## Calculated Fermi velocity, degree of spin polarisation near the Fermi level and density of states near the Fermi level of crystals that contain selenium

Quantum ESPRESSO 7.5 calculations with PBE gave the Fermi velocity, degree of spin polarisation near the Fermi level and density of states near the Fermi level of the 13 crystals that contain selenium in the table. The mean atomic mass is taken from the formula, not computed.

```
crystal,structure,mean Fermi velocity (×10⁵ m/s),mean atomic mass (u),degree of spin polarisation (%),DOS within 0.2 eV of the Fermi level (states/eV per atom)
MnCuSe2,R-3m,6.82,69.1,93.7,0.27
MnCrSe2,P4/mmm,5.51,66.2,38.1,0.47
MnSe,rock salt,5.18,67.0,1.2,0.48
CrSe,zinc blende,4.20,65.5,100.0,0.69
MnNiTeSe,P3m1,3.96,80.1,35.9,0.49
MnCrSe2,P-3m1,3.55,66.2,9.0,0.53
Cr2TeSe,P-6m2,3.28,77.6,57.1,0.49
CdNiSe2,R3m,3.12,82.3,30.8,0.82
CrSe,wurtzite,3.02,65.5,100.0,0.72
MnCoTeSe,P3m1,2.90,80.1,33.1,0.87
FeSe,NiAs type,2.71,67.4,49.3,1.09
VSe,NiAs type,2.66,65.0,51.8,0.76
V2SeS,P-6m2,2.01,53.2,31.9,0.72
```

MnCuSe2 has the highest Fermi velocity in the table (6.82 ×10⁵ m/s), and V2SeS has the lowest Fermi velocity (2.01 ×10⁵ m/s). On the whole, the density of states near the Fermi level is lower for crystals whose Fermi velocity is higher.

Not every pair fits. Although the Fermi velocity of MnCoTeSe is higher than that of V2SeS (2.90 ×10⁵ m/s, 2.01 ×10⁵ m/s), its density of states near the Fermi level, 0.87 states/eV per atom, is higher than the 0.72 states/eV per atom of V2SeS. Close in Fermi velocity (2.71 ×10⁵ m/s, 2.66 ×10⁵ m/s), FeSe and VSe are clearly apart in density of states near the Fermi level (1.09 states/eV per atom, 0.76 states/eV per atom). Crystals that contain manganese (6 in the table) average 4.65 ×10⁵ m/s in Fermi velocity, while the others average 3.00 ×10⁵ m/s.